Calculated band gaps of crystals of space group P3m1

This table covers 16 crystals of space group P3m1. Its columns give the band gaps, computed with PBEsol using Elk. All structures had already been relaxed with PBE. The values here were calculated on those structures. One column is different. The mean atomic mass comes from the formula, not from the calculations.

| crystal | mean atomic mass (u) | band gap (eV) |
|---|---|---|
| Ga3AlN4 | 36.52 | 2.09 |
| Mg3Se2S | 43.82 | 2.45 |
| Ga3As2P | 65.00 | 0.44 |
| CdZnS2 | 60.48 | 1.18 |
| Al3As2P | 43.63 | 1.31 |
| Ga2AsP | 61.34 | 0.64 |
| Al3SbAs2 | 58.76 | 0.52 |
| Ni2Pt2IrSi4 | 90.23 | 0.00 |
| TaNbC | 95.29 | 0.00 |
| Ga2BiN3 | 65.07 | 0.00 |
| GaBAs2 | 57.59 | 0.00 |
| In3As2P | 87.55 | 0.00 |
| InAlN2 | 42.45 | 0.84 |
| In2BSb2As | 93.15 | 0.00 |
| Al2GaSb3 | 81.49 | 0.32 |
| Ga3SbAs2 | 80.13 | 0.00 |

Put the band gap next to the mean atomic mass. Where the band gap is larger, the mean atomic mass is mostly lower. Ga3As2P and GaBAs2 break the pattern. The band gap of Ga3As2P is larger: 0.44 eV against 0.00 eV. But its mean atomic mass is higher: 65.00 u against 57.59 u. The same thing happens with Mg3Se2S and InAlN2. Mg3Se2S has a band gap of 2.45 eV, and InAlN2 has 0.84 eV. That gives Mg3Se2S the larger band gap. But in mean atomic mass it is 43.82 u against 42.45 u, so Mg3Se2S's mean atomic mass is higher. Take this series: Al3As2P 1.31 eV, Ga3As2P 0.44 eV, In3As2P 0.00 eV. One element steps down its group. With each step the band gap decreases.

With PBEsol, the calculated band gaps usually come out smaller than measured.